Calculations with SCAN in GPAW give the electron affinity and ionisation energy shown here. The set holds 8 films with (110) faces. The structures were relaxed beforehand with PBEsol, a different method.

```
crystal       crystal structure             film  electron affinity (eV)  ionisation energy (eV)
Ga2InN3(110)             Cmc2_1            9.9 Å                    4.33                     5.7
SnSe(110)             rock salt            8.4 Å                    3.84                     4.7
GaCuSe2(110)              I-42d           11.9 Å                    4.13                     5.3
GaSb(110)           zinc blende           13.0 Å                    4.13                     4.6
GaAgSe2(110)              I-42d            8.4 Å                    4.15                     5.9
GaP(110)            zinc blende            9.6 Å                    4.39                     5.6
GaAs(110)           zinc blende           16.1 Å                    4.02                     5.1
Ge(110)                 diamond  4.0 Å, H-capped                    3.03                     5.1
```

In most cases, the ionisation energy is higher when the electron affinity is larger. This is a tendency, not a law. Take GaSb(110) and Ge(110). GaSb(110) has the larger electron affinity, 4.13 eV against 3.03 eV. But its ionisation energy is lower, 4.6 eV against 5.1 eV. Electron affinity spans from 3.03 eV for Ge(110) to 4.39 eV for GaP(110). So GaP(110) has the largest electron affinity and Ge(110) the smallest electron affinity.